# Crystals of space group R3: formation energy and elastic constant C44

Listed below are 7 crystals of space group R3 with their formation energy and elastic constant C44, as obtained from PBEsol calculations in the unnamed plane-wave code.

| crystal | formation energy (eV/atom) | C44 (GPa) |
|---|---|---|
| Ru4Si3C | -0.266 | 88.53 |
| Ru4Si3Ge | -0.599 | 96.35 |
| Co3IrSi4 | -0.689 | 105.72 |
| Cd2GeSnO6 | -1.453 | 77.25 |
| TaNbAg2O6 | -1.948 | 31.39 |
| LaAl2GaO6 | -2.807 | 73.21 |
| LaSc2GaO6 | -3.132 | 66.57 |

A tendency is seen for the formation energy to be higher where the elastic constant C44 is higher. One deviation is found for Co3IrSi4 and Ru4Si3C. The elastic constant C44 is 105.72 GPa for Co3IrSi4 and 88.53 GPa for Ru4Si3C, while the formation energy is -0.689 eV/atom and -0.266 eV/atom, so the formation energy of Co3IrSi4 is lower despite its higher elastic constant C44. The average elastic constant C44 differs between the 4 crystals that contain oxygen (62.10 GPa) and the rest of the table (96.87 GPa).